The table lists the mean nearest-neighbour distance, density of states at the Fermi level and formation energy of 6 crystals of space group Pmmm, calculated with PBE in Quantum ESPRESSO 7.5.

```
crystal      mean nearest-neighbour distance (Å)  DOS at the Fermi level (states/eV per atom)  formation energy (eV/atom)
TaInB4                                    2.0196                                          0.3                        0.17
ZnAlCuAs2                                 2.5657                                          0.5                        0.15
TaZnB4                                    1.9903                                          0.2                       -0.14
GaNi2Cu2Ag3                               2.6203                                          0.3                        0.05
TaGaB4                                    2.0072                                          0.2                        0.00
TaAlB4                                    1.9604                                          0.2                       -0.30
```

Crystals with a larger mean nearest-neighbour distance mostly have a higher density of states at the Fermi level as well. Compare GaNi2Cu2Ag3 and ZnAlCuAs2: the mean nearest-neighbour distance of GaNi2Cu2Ag3 is larger (2.6203 Å against 2.5657 Å), but its density of states at the Fermi level is lower (0.3 states/eV per atom against 0.5 states/eV per atom). GaNi2Cu2Ag3 tops the table in mean nearest-neighbour distance with 2.6203 Å, while TaAlB4 is at the bottom with 1.9604 Å.